**Crystals that contain tantalum: calculated net spin moments per atom**

We calculated the net spin moments per atom of 16 crystals that contain tantalum with LDA in SIESTA. The table gives the values. The crystal structures had been relaxed beforehand with PBE. The mean atomic mass was derived from the formula of each crystal rather than calculated.

| crystal | structure | mean atomic mass (u) | net moment per atom (μB) |
|---|---|---|---|
| TaCrS2O2 | Cmmm | 55 | 0.46 |
| Ta2CrN3 | Immm | 76 | 0.43 |
| TaVO4 | Cmmm | 49 | 0.33 |
| TaV3O8 | Pmmm | 38 | 0.33 |
| Ti2TaCo8Mo | P3m1 | 70 | 0.22 |
| SrCaTaVO6 | Pmmm | 46 | 0.18 |
| Ta4Co2WMo | P4/nmm | 140 | 0.15 |
| TiTaO4 | I-4m2 | 49 | 0.13 |
| Ba3TaRu2O9 | P4/mmm | 63 | 0.06 |
| TaNb3Co8 | R3m | 78 | 0.01 |
| Ti2TaCN2 | P3m1 | 53 | 0.00 |
| TaCrMo4N6 | P3m1 | 58 | 0.00 |
| TiTaN2 | P-6m2 | 64 | 0.00 |
| Ba2TiTaO6 | P4/mmm | 60 | 0.00 |
| TiTaN2 | Pmm2 | 64 | 0.00 |
| TaFeS4 | Cmmm | 61 | 0.00 |

No clear connection between the mean atomic mass and the net spin moment per atom was found in this set. Among the crystals in the table, 3 contain chromium. Their mean net spin moment per atom came to 0.30 μB, while the remaining crystals averaged 0.11 μB.